Below are 12 point defects in crystals that contain strontium. For each one, the table shows the maximum shift of a host atom, outward shift of the neighbours and density of states near the Fermi level that come out of our PBEsol calculations in VASP.

```
crystal,crystal structure,defect,max. shift of a host atom (Å),mean outward shift of neighbours (Å),DOS within 0.4 eV of the Fermi level (states/eV per atom)
SrAl4,I4/mmm,"Al vacancy (4-fold site), cell of 44 atoms",0.35,-0.347,0.325
SrCo2As2,I4/mmm,"Co vacancy, cell of 24 atoms",0.20,-0.199,0.733
Sr3TiNb2O9,P-3m1,"Sr vacancy (site 1 of 2), cell of 29 atoms",0.15,0.041,0.181
SrAlSi,P-6m2,"Sr vacancy, cell of 23 atoms",0.27,-0.074,0.377
SrAu5,P6/mmm,"Au vacancy (6-fold site), cell of 35 atoms",0.16,-0.064,0.346
SrScIr4,F-43m,"Ir-on-Sc antisite, cell of 24 atoms",0.13,-0.051,0.898
SrCd,CsCl type,"Sr vacancy, cell of 31 atoms",0.06,-0.018,0.765
SrCuP,P6_3/mmc,"Sr vacancy, cell of 23 atoms",0.07,-0.020,0.214
SrAl2Si2,P-3m1,"Sr vacancy, cell of 29 atoms",0.05,-0.046,0.256
SrCu2As2,I4/mmm,"As-on-Cu antisite, cell of 25 atoms",0.23,0.170,0.326
SrTiCuH6,F-43m,"Cu vacancy, cell of 35 atoms",0.15,0.087,0.590
KSrNbPO6,F-43m,"Sr-on-K antisite, cell of 40 atoms",0.04,-0.037,0.427
```

In this table, outward shift of the neighbours and density of states near the Fermi level don't track each other in any clear way. The Ir-on-Sc antisite in SrScIr4 has the highest density of states near the Fermi level in the table, 0.898 states/eV per atom, and the Sr vacancy in Sr3TiNb2O9 has the lowest, 0.181 states/eV per atom.